Results for single layers: ionisation energy, effective electron mass, effective hole mass and mean nearest-neighbour distance

Calculations with PBEsol in the unnamed plane-wave code gave the ionisation energy, effective electron mass, effective hole mass and mean nearest-neighbour distance of the 8 single layers listed here.

```
crystal    ionisation energy (eV)  electron mass (mₑ)  hole mass (mₑ)  mean nearest-neighbour distance (Å)
PbBi2Te4                     5.40                0.09           0.246                                3.111
GaIn3Se3S                    6.06                0.18           0.290                                2.520
InS                          6.41                0.24           5.035                                2.517
ZrSeS                        5.78                0.34           0.169                                2.589
ZrS3                         5.93                0.50           0.459                                2.337
CrOF                         6.08                0.64           0.647                                1.946
CrBrO                        5.12                0.88           0.564                                2.126
RbNbCl6                      7.60                1.13           1.209                                2.491
```

A larger mean nearest-neighbour distance generally went together with a smaller effective electron mass. One exception was RbNbCl6: its mean nearest-neighbour distance was larger than that of CrOF (2.491 Å against 1.946 Å), yet its effective electron mass was larger (1.13 mₑ against 0.64 mₑ). Averaged over the 4 crystals that contain sulfur, the effective electron mass was 0.32 mₑ. For the remaining crystals the mean was 0.68 mₑ. The mean nearest-neighbour distance of GaIn3Se3S (2.520 Å) was close to that of RbNbCl6 (2.491 Å). Their effective electron mass, however, was clearly different, at 0.18 mₑ and 1.13 mₑ.